# Calculated formation energy and band gap of crystals of space group I4mm that contain fluorine

Shown below are 7 crystals of space group I4mm that contain fluorine with their formation energy and band gap. All values were calculated with PBEsol using Quantum ESPRESSO. Band gaps calculated with PBEsol are usually smaller than measured ones.

| crystal | formation energy (eV/atom) | band gap (eV) |
|---|---|---|
| Cs2MnH5F | -0.6006 | 1.7 |
| TlNiAgF4 | -1.4281 | 0.6 |
| LiTlNiF4 | -1.9416 | 0.6 |
| RbTlNiF4 | -2.0316 | 0.6 |
| Cs2MnHF5 | -2.3372 | 2.6 |
| Ba4I3ClF4 | -3.0748 | 4.0 |
| Ba4ICl3F4 | -3.2173 | 4.6 |

Crystals with a larger band gap tend to have a lower formation energy. The trend does not hold everywhere. Compared with LiTlNiF4, Cs2MnH5F has a larger band gap (1.7 eV against 0.6 eV), but its formation energy is higher (-0.6006 eV/atom against -1.9416 eV/atom). Among these crystals, the formation energy is highest for Cs2MnH5F and lowest for Ba4ICl3F4, at -0.6006 eV/atom and -3.2173 eV/atom respectively.